**Computed distance to the site's neighbours and change in volume per atom for bromine-doped crystals**

Calculations with PBEsol in VASP give the distance to the site's neighbours and change in volume per atom of 19 bromine-doped crystals, collected in the table.

```
crystal     crystal structure                                                                 defect  mean distance to neighbours (Å)  change in volume (%)
KI                  CsCl type                                             Br-doped, cell of 32 atoms                            3.584                 -1.11
SnPbTeSe                  R3m                                             Br-doped, cell of 28 atoms                            3.253                  0.32
TlNi2Se2               I4/mmm                                             Br-doped, cell of 25 atoms                            3.238                  3.54
Na2Sr2CS                  P-6                                             Br-doped, cell of 36 atoms                            3.186                  1.92
SnPb5Se3S3                 Cm                                             Br-doped, cell of 24 atoms                            3.131                  2.12
Sn3Te2Se                P-3m1                                             Br-doped, cell of 24 atoms                            3.125                  1.91
Te2Se                      C2                                             Br-doped, cell of 24 atoms                            3.011                  0.35
MgHgSe2                   R3m                                             Br-doped, cell of 28 atoms                            2.900                  2.24
Cd4TeSe3                   Cm                                             Br-doped, cell of 32 atoms                            2.883                  1.89
Cd2SeS                    R3m   Br-doped, +0.5% biaxial strain in the (0001) plane, cell of 28 atoms                            2.862                  1.71
PtTe2               CdI2 type                                             Br-doped, cell of 27 atoms                            2.798                  0.14
CdS2                     Pa-3                                             Br-doped, cell of 24 atoms                            2.764                  1.90
MgCd2SeS2                  Cm  Br-doped, −2.4% biaxial strain in the (11-20) plane, cell of 24 atoms                            2.762                  2.52
ReMoTe2S2                Imm2                                             Br-doped, cell of 24 atoms                            2.731                 -0.75
LiTaO3                   Cmcm                                             Br-doped, cell of 30 atoms                            2.714                  4.33
Zn5CdS6                  P3m1                                             Br-doped, cell of 36 atoms                            2.692                  2.80
Cu2ZnSnSe4              I-42m                                             Br-doped, cell of 32 atoms                            2.674                  1.43
PtTe                     R-3m     Br-doped, +1% biaxial strain in the (0001) plane, cell of 28 atoms                            2.621                 -0.21
CuI               zinc blende                                             Br-doped, cell of 32 atoms                            2.474                 -1.10
```

Across these crystals, the distance to the site's neighbours does not follow the change in volume per atom in any evident way. The change in volume per atom of Br-doped KI, -1.11 %, is close to that of Br-doped CuI, -1.10 %. Their distances to the site's neighbours, 3.584 Å and 2.474 Å, are not. Among these crystals, the distance to the site's neighbours of Br-doped KI is largest, at 3.584 Å. That of Br-doped CuI is smallest, at 2.474 Å.